Calculated band gaps of crystals that contain nitrogen

For 8 crystals that contain nitrogen I computed the band gaps with r2SCAN. The calculations were carried out in GPAW 26.7.0, and the table summarizes the results. I took the crystal structures from earlier relaxations performed with PBE. The mean atomic mass column requires no calculation, as it is determined by the formula of each crystal.

```
crystal           mean atomic mass (u)  band gap (eV)
NaFeN (P6_3mc)                   30.95           0.53
Sc3InN4 (P4/mmm)                 38.21           0.76
GaBiN2 (P3m1)                    76.68           0.00
AlGa5N6 (P31m)                   38.30           2.66
YInN2 (P4/mmm)                   57.94           0.00
Zr3N4 (I-43d)                    47.10           1.89
Zr2HfN3 (I4/mmm)                 67.16           0.00
ZnSnN2 (P3m1)                    53.03           0.00
```

I find a clear difference in band gap between Sc3InN4 and AlGa5N6, 0.76 eV against 2.66 eV, even though their mean atomic masses are close at 38.21 u and 38.30 u. The mean atomic mass and the band gap broadly run against each other in this table. A higher mean atomic mass usually comes with a smaller band gap. I find a departure from this tendency in AlGa5N6 and NaFeN. The mean atomic mass is 38.30 u for AlGa5N6 and 30.95 u for NaFeN, so it is higher for AlGa5N6, yet the band gap of AlGa5N6, 2.66 eV, is larger than the 0.53 eV of NaFeN.